We compute the defect formation energy, density of states near the Fermi level, outward shift of the neighbours and maximum shift of a host atom of 11 point defects in crystals that contain germanium with PBEsol, using the unnamed plane-wave code, and collect the results in the table.

```
crystal     crystal structure                                                                      defect  defect formation energy (eV)  DOS within 0.4 eV of the Fermi level (states/eV per atom)  mean outward shift of neighbours (Å)  max. shift of a host atom (Å)
Si4GeC                   P3m1                                         Si-on-Ge antisite, cell of 24 atoms                         −0.15                                                        0.1                                 −0.03                          0.043
SiGe3Sn2                 P3m1                                  Sn vacancy (site 2 of 2), cell of 23 atoms                          2.17                                                        0.3                                 −0.41                          0.592
Ge2Sn                    P3m1                                  Sn vacancy (site 1 of 2), cell of 23 atoms                          2.35                                                        0.3                                 −0.40                          0.556
Ge2Sn3C                  P3m1                                  Ge vacancy (site 2 of 2), cell of 23 atoms                          0.74                                                        0.3                                 −0.44                          0.498
TiGe2                    Fddd                                                Ti vacancy, cell of 35 atoms                          1.72                                                        0.4                                 −0.04                          0.123
SiGe2C                   P3m1                           Ge-on-Si antisite (next to 4 C), cell of 32 atoms                          0.60                                                        0.2                                  0.09                          0.103
Si4Ge3C                 P-42m  Ge-on-Si antisite, −3% biaxial strain in the (001) plane, cell of 32 atoms                          0.27                                                        0.1                                  0.06                          0.069
MgFe4GeO8               F-43m                         O vacancy (next to 3 Fe and 1 Mg), cell of 27 atoms                          3.41                                                        0.5                                 −0.12                          0.212
Sr2Ni2SiGe               Pmm2                        Ni vacancy (next to 1 Ge and 2 Si), cell of 23 atoms                          1.06                                                        0.8                                  0.25                          0.330
TiVGe4                   F222                                                Ti vacancy, cell of 35 atoms                          2.69                                                        0.5                                 −0.07                          0.148
Si5Ge5Pb2                P3m1                                  Ge vacancy (site 3 of 5), cell of 35 atoms                          3.05                                                        0.2                                 −0.48                          1.122
```

A larger maximum shift of a host atom tends to go with a smaller outward shift of the neighbours in this set. One exception involves the Ni vacancy in Sr2Ni2SiGe and the Si-on-Ge antisite in Si4GeC. The maximum shift of a host atom of the Ni vacancy in Sr2Ni2SiGe is larger (0.330 Å against 0.043 Å), but its outward shift of the neighbours is larger (0.25 Å against −0.03 Å). Of all entries, the Ge vacancy in Si5Ge5Pb2 has the largest maximum shift of a host atom, at 1.122 Å, and the Si-on-Ge antisite in Si4GeC has the smallest, at 0.043 Å. All defects here carry no charge. Their energies assume that atoms are exchanged with the pure elements.